I run PET-OMat-S calculations in UPET for 16 crystals of four elements, and the table shows the resulting elastic constant C13, elastic constant C33 and shear modulus. No calculation goes into the mean atomic mass. The formula fixes it.

| crystal | structure | C13 (GPa) | mean atomic mass (u) | C33 (GPa) | shear modulus (GPa) |
|---|---|---|---|---|---|
| TiWSiC3 | P3m1 | 124 | 49 | 382.43 | 58.2 |
| Sr2ZrNbO6 | P4/mmm | 80 | 46 | 321.81 | 75.3 |
| Ti2VMoSi8 | P4/mmm | 91 | 39 | 285.64 | 88.0 |
| V2CuAuSe4 | P-6m2 | 64 | 85 | 283.52 | 25.3 |
| Ti4NiPt3Ge4 | R3m | 96 | 94 | 254.91 | 60.3 |
| TaMn6Al3As3 | P-6m2 | 36 | 63 | 252.66 | 92.5 |
| NbAlCoNi | P4mm | 144 | 59 | 250.86 | 83.3 |
| Y2MnFeO6 | P-6m2 | 123 | 38 | 231.23 | 69.0 |
| YAl3NiPd | P6_3/mmc | 78 | 56 | 218.19 | 63.1 |
| Al4Ni2AgRh | P4/mmm | 134 | 55 | 165.16 | 46.2 |
| Ti4P2IBr | P-6m2 | 48 | 58 | 161.67 | 57.4 |
| Sc3Al3Ga2Ni | P-62m | 65 | 46 | 144.33 | 68.4 |
| Ga2In3Sb4As | R3m | 21 | 105 | 82.02 | 21.4 |
| Zn5Cd2Te6S | R3m | 24 | 96 | 81.92 | 17.4 |
| Ba2MgHgO4 | P4/mmm | 27 | 70 | 69.53 | 20.5 |
| GeBi2Te2Se2 | R-3m | 39 | 129 | 63.44 | 15.9 |

On the whole, the mean atomic mass falls as the shear modulus rises: where the shear modulus is higher, the mean atomic mass tends to be lower. Against this tendency, TaMn6Al3As3 has a higher shear modulus than TiWSiC3 (92.5 GPa against 58.2 GPa) and yet a higher mean atomic mass (63 u against 49 u). Averaged over the crystals that contain aluminium, 5 in all, the shear modulus is 70.7 GPa. For the rest it is 46.2 GPa.

This kind of calculation leaves open whether each of these crystals can be made, and a few of them exist only on paper.